Comparison of gap between filled and empty levels and defect formation energy across selenium vacancies

This page collects the gap between filled and empty levels and defect formation energy of 12 selenium vacancies, as calculated with rev-vdW-DF2 in VASP.

| crystal | crystal structure | defect | gap between filled and empty levels (eV) | defect formation energy (eV) |
|---|---|---|---|---|
| ZrHfSn2Se4S4 | P3m1 | Se vacancy (site 3 of 4), cell of 35 atoms | 0.212 | 1.1 |
| InGe2SbSe5 | P3m1 | Se vacancy (site 1 of 5), cell of 35 atoms | 0.000 | 1.6 |
| GeBiSbSe4 | R3m | Se vacancy (next to 3 Bi and 3 Ge), cell of 27 atoms | 0.132 | 1.7 |
| ZnSnSeS | R3m | Se vacancy, cell of 27 atoms | 0.418 | 1.9 |
| Ge2SnTe2Se | P3m1 | Se vacancy, cell of 23 atoms | 0.000 | 2.4 |
| WSeS | P6_3mc | Se vacancy, cell of 23 atoms | 0.403 | 2.9 |
| GaInSe2 | P3m1 | Se vacancy (site 1 of 6), cell of 35 atoms | 0.226 | 3.0 |
| Mo2TeSeS2 | P3m1 | Se vacancy (site 2 of 2), cell of 35 atoms | 0.000 | 3.0 |
| WMoSe4 | P-6m2 | Se vacancy (next to 3 W), cell of 23 atoms | 0.582 | 3.1 |
| WMo3Te5Se3 | P3m1 | Se vacancy (site 3 of 3), cell of 35 atoms | 0.000 | 3.2 |
| MoTeSe | P6_3mc | Se vacancy, cell of 23 atoms | 0.092 | 3.3 |
| WTeSe | P-3m1 | Se vacancy, cell of 23 atoms | 0.406 | 3.4 |

Knowing the defect formation energy of a crystal in this table tells one little about its gap between filled and empty levels. Taking only the 3 crystals that contain germanium, the mean gap between filled and empty levels is 0.044 eV. For the others it is 0.260 eV.

Defect energies here are for neutral defects, with atoms exchanged with the pure elements.